**Gap between filled and empty levels, maximum shift of a host atom and outward shift of the neighbours for point defects in crystals that contain sulfur**

This page gathers gap between filled and empty levels, maximum shift of a host atom and outward shift of the neighbours for 12 point defects in crystals that contain sulfur. None of these numbers are measured. They come from PBE calculations run in VASP.

| crystal | crystal structure | defect | gap between filled and empty levels (eV) | max. shift of a host atom (Å) | mean outward shift of neighbours (Å) |
|---|---|---|---|---|---|
| SiS2 | I-42d | Si vacancy, cell of 23 atoms | 2.043 | 0.9 | -0.531 |
| MgZn2CdS4 | P3m1 | Zn-on-Cd antisite, cell of 32 atoms | 1.850 | 0.2 | -0.151 |
| CdZnS2 | P3m1 | S vacancy (next to 3 Cd and 1 Zn), cell of 35 atoms | 1.735 | 0.6 | -0.265 |
| Pb5TeS4 | R-3m | S-on-Pb antisite (site 2 of 3), cell of 30 atoms | 0.613 | 0.5 | -0.031 |
| NaLuS2 | R-3m | S vacancy, cell of 27 atoms | 0.454 | 0.1 | -0.043 |
| Pb2SeS | R-3m | Se-on-S antisite, cell of 28 atoms | 0.426 | 0.1 | 0.057 |
| MgZn2Hg3S6 | P3m1 | Zn-on-Hg antisite (site 3 of 3), cell of 36 atoms | 0.355 | 0.2 | -0.186 |
| Zn4Te2SeS | P3m1 | S-on-Te antisite (site 2 of 2), cell of 32 atoms | 0.345 | 0.2 | -0.202 |
| Bi2S2O | – | S vacancy (1-fold site), sheet, cell of 19 atoms | 0.166 | 1.0 | -0.978 |
| Hg3Te2S | P3m1 | Hg vacancy (next to 4 Te), cell of 23 atoms | 0.000 | 0.3 | -0.288 |
| ReTeS | F-43m | Te vacancy, cell of 23 atoms | 0.000 | 0.1 | 0.050 |
| TlBiS2 | R-3m | Bi-on-Tl antisite, cell of 28 atoms | 0.000 | 0.2 | -0.233 |

If you compare pairs of crystals, the one with the larger outward shift of the neighbours mostly has the smaller maximum shift of a host atom. Not every pair follows this. For the S-on-Pb antisite in Pb5TeS4 the outward shift of the neighbours is -0.031 Å and the maximum shift of a host atom is 0.5 Å. For the S-on-Te antisite in Zn4Te2SeS they are -0.202 Å and 0.2 Å. So the larger outward shift of the neighbours here comes with the larger maximum shift of a host atom. The largest outward shift of the neighbours in the table belongs to the Se-on-S antisite in Pb2SeS (0.057 Å). The smallest outward shift of the neighbours belongs to the S vacancy in Bi2S2O (-0.978 Å).